**Mean nearest-neighbour distance and surface energy across films with (10-10) faces**

Here are 10 films with (10-10) faces with their mean nearest-neighbour distance and surface energy. The values come from MEAM calculations run in LAMMPS 22 Jul 2025.

| crystal | crystal structure | film | mean nearest-neighbour distance (Å) | surface energy (J/m²) |
|---|---|---|---|---|
| LiMg2(10-10) | R32 | 6.3 Å | 2.91 | 0.66 |
| Pd(10-10) | hcp | 18.8 Å | 2.71 | 1.44 |
| NiPd5(10-10) | P-3m1 | 9.6 Å | 2.63 | 1.61 |
| AlN(10-10) | wurtzite | 10.8 Å | 1.88 | 1.61 |
| Ni(10-10) | hcp | 8.5 Å | 2.45 | 1.67 |
| Ni2Pd(10-10) | CdI2 type | 4.6 Å | 2.47 | 1.70 |
| NiPt(10-10) | R-3m | 3.9 Å | 2.50 | 1.80 |
| CoPd(10-10) | NiAs type | 6.9 Å | 2.57 | 1.87 |
| Co2Pd(10-10) | P6_3/mmc | 3.6 Å | 2.46 | 2.24 |
| Ti(10-10) | P6/mmm | 14.5 Å | 2.72 | 2.77 |

The mean nearest-neighbour distance ranges from 1.88 Å for AlN(10-10) up to 2.91 Å for LiMg2(10-10). In this set, knowing the mean nearest-neighbour distance doesn't tell you much about the surface energy. With 2.71 Å and 2.72 Å, Pd(10-10) and Ti(10-10) are almost level in mean nearest-neighbour distance. Their surface energy is another matter: 1.44 J/m² against 2.77 J/m².